This table holds calculated values of density, volume per atom and bulk modulus for 6 crystals of three elements. The calculations used RPBE and were run in VASP 6.6.1.

| crystal | structure | density (g/cm³) | volume per atom (Å³) | bulk modulus (GPa) |
|---|---|---|---|---|
| SiGeSn2 | P3m1 | 4.703 | 29.8 | 46.49 |
| GaInAs2 | P-4m2 | 5.051 | 27.5 | 48.37 |
| Ga3InAs4 | P-43m | 4.976 | 26.0 | 51.44 |
| Ga3BAs4 | P-43m | 5.004 | 21.6 | 66.94 |
| NaLaO2 | I4_1/amd | 4.690 | 17.2 | 77.88 |
| Sc2TeO2 | I4/mmm | 4.866 | 17.0 | 82.90 |

At the top of the volume per atom range stands SiGeSn2 with 29.8 Å³. At the bottom stands Sc2TeO2 with 17.0 Å³. Ordering the crystals by bulk modulus gives precisely the opposite sequence to ordering them by volume per atom.